### Computed formation energy and net spin moment per atom of crystals that contain bismuth

For 7 crystals that contain bismuth, the table gives the formation energy and net spin moment per atom. The values come from calculations with PBE, carried out in SIESTA. The mean atomic mass in the table comes from the chemical formula, not from the calculations.

\begin{tabular}{lrrr}
\hline
crystal & formation energy (eV/atom) & mean atomic mass (u) & net moment per atom (μB) \\
\hline
SrCaFe2Bi4 (P4mm) & -0.178 & 134.41 & 0.76 \\
Na2MnZnBi2 (P-4m2) & -0.135 & 97.38 & 0.00 \\
AlRuBi2O6 (I4/m) & -1.444 & 64.20 & 0.11 \\
BiFeO3 (P4mm) & -1.229 & 62.56 & 1.00 \\
Mn2BiSbO6 (R3) & -1.535 & 53.66 & 0.80 \\
Mn2InBiO6 (R3) & -1.622 & 52.97 & 0.80 \\
ScFe2BiO6 (R3) & -1.791 & 46.16 & 1.00 \\
\hline
\end{tabular}

As a rule, a larger net spin moment per atom goes with a lower mean atomic mass, though the rule need not hold for every pair. BiFeO3 and Mn2InBiO6 form an exception. The net spin moment per atom of BiFeO3 (1.00 μB) is larger than that of Mn2InBiO6 (0.80 μB). Even so, the mean atomic mass of BiFeO3 (62.56 u) is higher than that of Mn2InBiO6 (52.97 u).